# Change in volume per atom and substitution energy of point defects in crystals that contain tantalum from calculation

We calculate the change in volume per atom and substitution energy of 16 point defects in crystals that contain tantalum with r2SCAN, using the unnamed plane-wave code, and collect the results in the table below.

```json
[
  {"crystal": "Ta2NbGe6", "crystal structure": "C222", "defect": "Ti-doped, cell of 36 atoms", "change in volume (%)": -0.2, "substitution energy (eV)": -0.69},
  {"crystal": "TaNb3C3", "crystal structure": "R3m", "defect": "Zr-doped, cell of 28 atoms", "change in volume (%)": 1.1, "substitution energy (eV)": -0.10},
  {"crystal": "TaC", "crystal structure": "rock salt", "defect": "Zn-doped, cell of 54 atoms", "change in volume (%)": 0.0, "substitution energy (eV)": 3.41},
  {"crystal": "Ta2F", "crystal structure": "Fmmm", "defect": "C-doped, cell of 36 atoms", "change in volume (%)": -0.1, "substitution energy (eV)": 5.29},
  {"crystal": "TaNbC2", "crystal structure": "P-6m2", "defect": "V-doped, cell of 36 atoms", "change in volume (%)": -1.0, "substitution energy (eV)": 0.41},
  {"crystal": "LaTaO4", "crystal structure": "Cmc2_1", "defect": "Hf-doped, cell of 24 atoms", "change in volume (%)": -3.7, "substitution energy (eV)": 1.83},
  {"crystal": "TaNbAsP", "crystal structure": "Imm2", "defect": "Ge-doped, cell of 36 atoms", "change in volume (%)": 0.1, "substitution energy (eV)": 1.14},
  {"crystal": "Ta2Si", "crystal structure": "I4/mcm", "defect": "Fe-doped, cell of 24 atoms", "change in volume (%)": -0.3, "substitution energy (eV)": 1.18},
  {"crystal": "TaV4Cr", "crystal structure": "F-43m", "defect": "Nb-doped, cell of 24 atoms", "change in volume (%)": 0.2, "substitution energy (eV)": 0.27},
  {"crystal": "TaNb2SiC4", "crystal structure": "P3m1", "defect": "N-doped, cell of 32 atoms", "change in volume (%)": -0.5, "substitution energy (eV)": -1.76},
  {"crystal": "TiTaC2", "crystal structure": "R-3m", "defect": "V-doped, cell of 32 atoms", "change in volume (%)": -1.2, "substitution energy (eV)": 0.56},
  {"crystal": "Zr2TaSiC4", "crystal structure": "P3m1", "defect": "P-doped, cell of 32 atoms", "change in volume (%)": -0.1, "substitution energy (eV)": 1.51},
  {"crystal": "TaWO4", "crystal structure": "P-42_1m", "defect": "F-doped, cell of 24 atoms", "change in volume (%)": 1.0, "substitution energy (eV)": 0.21},
  {"crystal": "TaNbN2", "crystal structure": "Cmc2_1", "defect": "Mo-doped, cell of 32 atoms", "change in volume (%)": -0.5, "substitution energy (eV)": 1.54},
  {"crystal": "Mg2TaN3", "crystal structure": "C2/m", "defect": "Zr-doped, cell of 36 atoms", "change in volume (%)": 1.3, "substitution energy (eV)": 0.84},
  {"crystal": "Ta4NbN5", "crystal structure": "P-6m2", "defect": "Zr-doped, cell of 40 atoms", "change in volume (%)": 0.6, "substitution energy (eV)": -0.21}
]
```

Of all entries, C-doped Ta2F shows the highest substitution energy (5.29 eV) and N-doped TaNb2SiC4 the lowest (-1.76 eV). Knowing the change in volume per atom of a crystal here tells you little about its substitution energy. For the defect energies, we use neutral defects and exchange atoms with the pure elements.